For 9 films with (10-11) faces, the density of states near the Fermi level and surface energy given here were calculated with PBEsol, using FLEUR.

| crystal | crystal structure | film | DOS within 0.2 eV of the Fermi level (states/eV per atom) | surface energy (J/m²) |
|---|---|---|---|---|
| ScB2(10-11) | P6/mmm | 10.7 Å | 0.349 | 2.6 |
| CaSi2(10-11) | R-3m | 16.1 Å | 0.361 | 1.0 |
| Li3In2(10-11) | R-3m | 7.8 Å | 0.423 | 0.8 |
| Ge(10-11) | P6_3/mmc | 9.3 Å | 0.424 | 0.5 |
| Ca2P(10-11) | R-3m | 14.2 Å | 0.547 | 0.6 |
| Nb2WMo2(10-11) | R-3m | 11.3 Å | 0.774 | 3.3 |
| PdRh(10-11) | R-3m | 9.3 Å | 1.748 | 2.2 |
| Ni(10-11) | hcp | 9.4 Å | 1.963 | 2.5 |
| Y(10-11) | hcp | 8.2 Å | 2.201 | 1.1 |

The surface energy does not follow the density of states near the Fermi level in any clear way here. The surface energy is highest for Nb2WMo2(10-11) and lowest for Ge(10-11), with values of 3.3 J/m² and 0.5 J/m².